Results for crystals of space group Cm that contain antimony: formation energy, mean nearest-neighbour distance and band gap

The table lists the formation energy, mean nearest-neighbour distance and band gap of 14 crystals of space group Cm that contain antimony, calculated with PBE in VASP 6.6.1. The mean atomic mass is not a result of the calculations but follows from the formula.

| crystal | mean atomic mass (u) | formation energy (eV/atom) | mean nearest-neighbour distance (Å) | band gap (eV) |
|---|---|---|---|---|
| K6BiSbS8 | 51.36 | -0.825 | 2.725 | 1.25 |
| Bi2Sb2PClO4 | 79.19 | -0.930 | 2.308 | 1.15 |
| AlGa4SbP4 | 55.15 | -0.373 | 2.410 | 0.61 |
| Al5Ga3SbP7 | 42.67 | -0.456 | 2.398 | 0.51 |
| AlGa4Sb2P3 | 64.23 | -0.297 | 2.440 | 0.49 |
| Tl6SbPO6 | 105.36 | -0.988 | 2.116 | 0.46 |
| AlGa4Sb2AsP2 | 68.63 | -0.285 | 2.455 | 0.32 |
| Sb4Te5Se | 120.40 | -0.144 | 2.981 | 0.27 |
| Sb2Te2Se | 115.54 | -0.167 | 2.959 | 0.20 |
| Ge2BiSbTeSe4 | 102.16 | -0.206 | 2.660 | 0.18 |
| AlGa3In2Sb6 | 99.70 | -0.131 | 2.720 | 0.00 |
| Ga4Sb4As3P5 | 71.60 | 0.015 | 2.489 | 0.00 |
| Ga3In3SbAs5 | 87.50 | -0.238 | 2.573 | 0.00 |
| AlGa2InSb4 | 96.04 | -0.140 | 2.709 | 0.00 |

- As a tendency, crystals whose formation energy is higher have a smaller band gap.
- An exception is AlGa4SbP4: its formation energy is higher than that of Tl6SbPO6 (-0.373 eV/atom against -0.988 eV/atom), yet its band gap is larger (0.61 eV against 0.46 eV).
- The 3 crystals that contain bismuth have a mean band gap of 0.86 eV, the others one of 0.26 eV.

Band gaps calculated with PBE are usually smaller than measured ones.